## Distance to the site's neighbours and change in volume per atom for a set of iodine-doped crystals

For this exercise we took 10 iodine-doped crystals and calculated their distance to the site's neighbours and change in volume per atom with SevenNet-l3i5+D3(BJ), using SevenNet. The results are in the table.

```
crystal,crystal structure,defect,mean distance to neighbours (Å),change in volume (%)
Ga3InS4,P3m1,"I-doped, cell of 32 atoms",2.910,4.01
BaGa4Se7,Pc,"I-doped, cell of 24 atoms",2.774,3.96
Hf2Se3S,P3m1,"I-doped, cell of 24 atoms",2.928,3.39
WS2,P6_3/mmc,"I-doped, cell of 24 atoms",2.707,3.00
Ga3InSeS3,P3m1,"I-doped, cell of 32 atoms",2.750,1.92
NaAgBr2,R-3m,"I-doped, cell of 28 atoms",3.027,1.52
BiSb3Te5Se,R3m,"I-doped, cell of 30 atoms",3.156,1.45
W4Te3Se5,P3m1,"I-doped, cell of 36 atoms",2.724,0.63
Zn2TeSe,P3m1,"I-doped, cell of 36 atoms",2.764,0.27
Ga2In2TeSe3,P3m1,"I-doped, cell of 32 atoms",2.817,0.08
```

We looked for a trend between the change in volume per atom and the distance to the site's neighbours and did not find one in this table. The distance to the site's neighbours was largest for I-doped BiSb3Te5Se at 3.156 Å and smallest for I-doped WS2 at 2.707 Å.